I computed shear modulus and Grüneisen parameter for 13 crystals that contain strontium with PBEsol, using VASP 6.6.1. The results are in the table. The mean atomic mass column comes straight from the formula.

| crystal | mean atomic mass (u) | shear modulus (GPa) | Grüneisen parameter at 300 K |
|---|---|---|---|
| SrCN2 (R-3m) | 32 | 15.01 | 0.84 |
| SrMg2 (P6_3/mmc) | 45 | 17.51 | 1.32 |
| SrPb (Cmcm) | 147 | 18.07 | 1.45 |
| Sr3CaTe4 (Pm-3m) | 102 | 22.43 | 1.50 |
| SrCaBrN (P2/m) | 55 | 33.38 | 1.61 |
| Sr2RuH6 (Fm-3m) | 31 | 33.43 | 1.38 |
| SrS (rock salt) | 60 | 34.60 | 1.45 |
| SrZn5 (P6/mmm) | 69 | 36.73 | 1.88 |
| SrPd2As2 (I4/mmm) | 90 | 37.53 | 2.31 |
| SrPd2As2 (Fmmm) | 90 | 37.64 | 2.21 |
| SrRh2 (cubic Laves) | 98 | 44.90 | 2.06 |
| Sr2CuO3 (Immm) | 48 | 60.06 | 1.53 |
| SrCaRu4P4 (Cmmm) | 66 | 74.97 | 1.63 |

SrCaRu4P4 has the highest shear modulus in the table, 74.97 GPa. SrCN2 has the lowest, 15.01 GPa. Crystals with a larger Grüneisen parameter mostly have a higher shear modulus too. Compare SrPd2As2 (I4/mmm) and SrCaRu4P4. The Grüneisen parameter of SrPd2As2 (I4/mmm) is larger (2.31 against 1.63), but its shear modulus, 37.53 GPa, is lower than that of SrCaRu4P4, 74.97 GPa. I also find SrZn5 and Sr2CuO3 out of line. With 1.88 for SrZn5 and 1.53 for Sr2CuO3, SrZn5 has the larger Grüneisen parameter. Its shear modulus, 36.73 GPa, is still lower than that of Sr2CuO3, 60.06 GPa. SrCaBrN and SrCaRu4P4 have nearly the same Grüneisen parameter, 1.61 and 1.63, but clearly different shear moduli: 33.38 GPa and 74.97 GPa.